Elastic constant C11, formation energy and elastic constant C44 for crystals that contain copper

This table gives the elastic constant C11, formation energy and elastic constant C44 of 13 crystals that contain copper. The values come from PET-OMat-S calculations run in UPET 0.3.1.

```
crystal                     C11 (GPa)  formation energy (eV/atom)  C44 (GPa)
Co3NiCu3Ag (P-6m2)              243.5                        0.22       45.3
CrFeCu4Ge2 (R-3m)               165.5                        0.19        6.8
CoCu5Ag2 (P3m1)                 190.7                        0.16       34.4
Cu4SeC4S3N4 (R3m)                54.9                        0.12       10.8
CuIr (WC type)                  400.5                        0.11       48.5
Ti3Cu7Mo3 (R3m)                 223.0                        0.06       58.7
CuPd2Sn (P3m1)                  107.5                        0.00       38.6
Al2Cu2Ag (R-3m)                 150.5                       −0.04       41.2
Mn6AlCuC2 (P4/mmm)              285.3                       −0.12       60.4
TiCoCuPd (P4mm)                 178.2                       −0.32       72.8
NbCu3Se4 (I-42m)                 77.6                       −0.35       18.1
CrCuS2 (R-3m)                    99.5                       −0.50        7.6
CsCuCl3 (cubic perovskite)       54.0                       −1.26       22.8
```

The highest elastic constant C11 in the table belongs to CuIr, at 400.5 GPa. The lowest belongs to CsCuCl3, at 54.0 GPa. Crystals with a higher elastic constant C44 mostly have a higher elastic constant C11 as well. This is a tendency, and exceptions occur. CsCuCl3 and CrFeCu4Ge2 go against this tendency. CsCuCl3 has the higher elastic constant C44 of the two (22.8 GPa against 6.8 GPa). Yet its elastic constant C11 is lower (54.0 GPa against 165.5 GPa).